## Results: gap between filled and empty levels and maximum atomic spin moment for point defects in crystals that contain lanthanum

This table holds the gap between filled and empty levels and maximum atomic spin moment of 13 point defects in crystals that contain lanthanum, calculated with HSE06 in VASP 6.6.1. Structure relaxation was done earlier, with r2SCAN.

```
crystal	crystal structure	defect	gap between filled and empty levels (eV)	max. spin moment of an atom (μB)
LiLa2FeO6	R-3	Fe vacancy, cell of 39 atoms	1.895	2.792
LaGaO3	R-3c	Pb-doped, cell of 40 atoms	0.972	0.316
LaAlO3	R-3c	12.5% Ni	1.599	0.911
LaGaS2O	Pbcm	P-doped, cell of 40 atoms	1.028	0.283
LaYO3	P3m1	Y vacancy, cell of 29 atoms	1.468	0.668
Ba2LaTaO6	R-3	Zr-doped, cell of 40 atoms	0.000	0.149
LaNbO4	I4_1/a	Hf-doped, cell of 48 atoms	0.000	0.133
LaInCu2O4	C2/m	Hg-doped, cell of 32 atoms	0.355	0.426
La2MgMnO6	R-3	Cu-doped, cell of 40 atoms	2.243	2.926
LaOF	R-3m	Cu interstitial, cell of 25 atoms	1.209	0.289
LaTaO4	Cmc2_1	6.25% P	1.629	0.322
CsLaS2	R-3m	As-doped, cell of 28 atoms	1.005	0.341
CaLaAlO4	I4mm	Zn-doped, cell of 35 atoms	0.487	0.166
```

Sorting by gap between filled and empty levels roughly sorts by maximum atomic spin moment too, since larger gaps between filled and empty levels tend to come with larger maximum atomic spin moments. P-doped LaGaS2O and Hg-doped LaInCu2O4 go against this. P-doped LaGaS2O has the larger gap between filled and empty levels of the two, 1.028 eV compared with 0.355 eV, but its maximum atomic spin moment, 0.283 μB, is smaller than the 0.426 μB of Hg-doped LaInCu2O4.